### Calculated mean nearest-neighbour distance and density of crystals that contain tantalum

For 8 crystals that contain tantalum, the mean nearest-neighbour distance and density were calculated with PBE. The calculations were run in VASP 6.6.1, and the results are collected in the table.

| crystal | structure | mean nearest-neighbour distance (Å) | density (g/cm³) |
|---|---|---|---|
| Ba2ScTaO6 | Amm2 | 2.17 | 6.8 |
| TaNbVC3 | Imm2 | 2.17 | 9.4 |
| TaP | I4_1md | 2.53 | 11.1 |
| Ta8Co3Ni | P422 | 2.56 | 14.9 |
| TaCo3Ru3Mo | Pm | 2.59 | 11.9 |
| HfTa3Si4 | Pmm2 | 2.67 | 10.5 |
| TaPd5 | F-43m | 2.72 | 12.4 |
| TaNbW2 | P2/m | 2.80 | 15.7 |

For TaNbW2, a density of 15.7 g/cm³ is calculated, which is the highest in the table. The lowest density is that of Ba2ScTaO6, 6.8 g/cm³. When the crystals are compared by mean nearest-neighbour distance, those with the larger values are mostly found to have a higher density too. An exception is found for HfTa3Si4 and Ta8Co3Ni: the mean nearest-neighbour distance of HfTa3Si4 is larger (2.67 Å against 2.56 Å), yet its density is lower (10.5 g/cm³ against 14.9 g/cm³).